All values of defect formation energy, maximum shift of a host atom and outward shift of the neighbours in the table refer to 10 point defects in crystals that contain lithium and were computed with VASP at the PBEsol level.

| crystal | crystal structure | defect | defect formation energy (eV) | max. shift of a host atom (Å) | mean outward shift of neighbours (Å) |
|---|---|---|---|---|---|
| Li2Mg3Au | P-3m1 | Mg vacancy (8-fold site), cell of 35 atoms | 1.0 | 0.543 | -0.4 |
| Li2TaNbS6 | R3 | Li vacancy (site 1 of 2), cell of 29 atoms | 3.1 | 0.097 | 0.0 |
| LiO | P-62m | Li vacancy (site 1 of 2), cell of 35 atoms | 3.3 | 0.161 | 0.1 |
| Li3Sb | P6_3/mmc | Li-on-Sb antisite, cell of 24 atoms | 4.7 | 0.165 | 0.1 |
| Li3Au | Fm-3m | Li vacancy (next to 8 Li), cell of 31 atoms | 0.0 | 0.200 | -0.2 |
| Li6BiSb | R-3m | Bi-on-Sb antisite, −0.5% biaxial strain in the (0001) plane, cell of 32 atoms | 0.4 | 0.028 | 0.0 |
| LiF | I4/mmm | Li vacancy, −1.6% biaxial strain in the (001) plane, cell of 31 atoms | 0.9 | 0.105 | 0.1 |
| Li7Sn2 | Cmmm | Sn-on-Li antisite (site 1 of 6), cell of 36 atoms | 2.7 | 0.239 | 0.1 |
| LiNb2O4 | Pnnm | O vacancy (4-fold site), cell of 27 atoms | 5.3 | 0.280 | 0.1 |
| NaLiTaNbO6 | R3 | Na vacancy, cell of 39 atoms | 4.5 | 0.086 | 0.1 |

The maximum shift of a host atom is largest for the Mg vacancy in Li2Mg3Au (0.543 Å) and smallest for the Bi-on-Sb antisite in Li6BiSb (0.028 Å). The data do not reveal a clear dependence of the defect formation energy on the maximum shift of a host atom.

We treat the defects as neutral and give their energies for the exchange of atoms with the pure elements.